# Computed volume per atom, band gap and density of crystals that contain lutetium

The following table covers 16 crystals that contain lutetium. It shows their calculated volume per atom, band gap and density, obtained with r2SCAN in VASP. Unlike the other columns, the mean atomic mass was not computed. It is simply read off from the formula.

<table>
<tr><th>crystal</th><th>volume per atom (Å³)</th><th>band gap (eV)</th><th>density (g/cm³)</th><th>mean atomic mass (u)</th></tr>
<tr><td>LaLuSn6 (P4/mmm)</td><td>26.351</td><td>0.00</td><td>8.1</td><td>128</td></tr>
<tr><td>LuSc7Te (P-6)</td><td>24.961</td><td>0.00</td><td>4.6</td><td>69</td></tr>
<tr><td>LuYZrTa (Pmm2)</td><td>24.671</td><td>0.00</td><td>9.0</td><td>134</td></tr>
<tr><td>LuZrHf2 (Pmm2)</td><td>23.811</td><td>0.00</td><td>10.9</td><td>156</td></tr>
<tr><td>Lu2Au2GeSn (P3m1)</td><td>21.401</td><td>0.00</td><td>12.1</td><td>156</td></tr>
<tr><td>LuAl2InAs4 (P4/mmm)</td><td>20.949</td><td>0.00</td><td>6.4</td><td>80</td></tr>
<tr><td>LuYNi2Sb2 (P-4m2)</td><td>20.692</td><td>0.33</td><td>8.4</td><td>104</td></tr>
<tr><td>LuZnCuAs2 (P3m1)</td><td>18.911</td><td>0.26</td><td>8.0</td><td>91</td></tr>
<tr><td>LuAl3 (P6_3/mmc)</td><td>18.443</td><td>0.00</td><td>5.8</td><td>64</td></tr>
<tr><td>LuRu2Sn (Heusler)</td><td>17.226</td><td>0.00</td><td>11.9</td><td>124</td></tr>
<tr><td>LuPt2Si2 (I4/mmm)</td><td>16.740</td><td>0.00</td><td>12.3</td><td>124</td></tr>
<tr><td>LuTaO4 (C2/m)</td><td>14.849</td><td>4.27</td><td>7.8</td><td>70</td></tr>
<tr><td>LuRu3C (Pm-3m)</td><td>13.904</td><td>0.00</td><td>11.7</td><td>98</td></tr>
<tr><td>LuScC3N6 (Cm)</td><td>11.549</td><td>2.31</td><td>4.4</td><td>31</td></tr>
<tr><td>LuPO4 (I4_1/amd)</td><td>11.483</td><td>6.85</td><td>6.5</td><td>45</td></tr>
<tr><td>LuVO4 (I4_1/a)</td><td>11.376</td><td>2.90</td><td>7.1</td><td>48</td></tr>
</table>

The highest density in this set belongs to LuPt2Si2, and the lowest density belongs to LuScC3N6. Their values are 12.3 g/cm³ and 4.4 g/cm³. Most crystals with a higher mean atomic mass also have a higher density. This is a tendency, not a strict rule. The tendency does not hold everywhere. Take LaLuSn6 and LuRu3C. The mean atomic mass of LaLuSn6 is 128 u and that of LuRu3C is 98 u, so LaLuSn6 has the higher mean atomic mass. Even so, the density of LaLuSn6 is lower than that of LuRu3C, 8.1 g/cm³ compared with 11.7 g/cm³. Why is LaLuSn6 less dense than LuRu3C when its atoms are heavier? Its atoms take up more room, with 26.351 Å³ against 13.904 Å³. Density equals mean atomic mass divided by volume per atom, and here the volume wins. LuZrHf2 and LuPt2Si2 also go against the tendency. With 156 u, the mean atomic mass of LuZrHf2 is higher than the 124 u of LuPt2Si2. Its density, however, is lower, at 10.9 g/cm³ compared with 12.3 g/cm³. Compare LuZrHf2 with LuPt2Si2. The atoms of LuZrHf2 are heavier, but they also occupy more space: 23.811 Å³ against 16.740 Å³. Since density is the mean atomic mass over the volume per atom, LuZrHf2 ends up less dense. Averaged over the 3 crystals that contain tin, the density is 10.7 g/cm³. Averaged over all other crystals, it is 7.9 g/cm³. Compare LuSc7Te with LuTaO4. With a mean atomic mass of 69 u and 70 u, the two are close. With a density of 4.6 g/cm³ and 7.8 g/cm³, they are not.